### The band gaps of crystals of space group P3m1 that contain sulfur

Calculations with optB88-vdW in SIESTA 5.4.2 have given us the band gaps of 7 crystals of space group P3m1 that contain sulfur, which are set out in the table below. The structures used here were relaxed beforehand with PBE+D3(BJ). The mean atomic mass in the table is not a result of the calculations but follows directly from the formula.

```
crystal      mean atomic mass (u)  band gap (eV)
Ga8Te2Se3S3                 71.63          0.179
Al8Te2Se3S3                 50.26          0.522
Nb2Pt3Se9S                 100.92          0.000
Sn4Se3S5                    72.67          0.000
Sn2SeS3                     68.76          0.321
In8Te2Se3S3                 94.18          0.201
TiWSe2S2                    75.63          0.000
```

- There is a general tendency for the band gap to be smaller where the mean atomic mass is higher, even if not every crystal follows it.
- The comparison between In8Te2Se3S3 and Sn4Se3S5 runs the other way. Although the mean atomic mass of In8Te2Se3S3 is higher, at 94.18 u against 72.67 u, its band gap is larger, at 0.201 eV against 0.000 eV.
- For the series Al8Te2Se3S3 0.522 eV, Ga8Te2Se3S3 0.179 eV, In8Te2Se3S3 0.201 eV, in which one element is exchanged for heavier members of its group, the band gap changes direction along the way.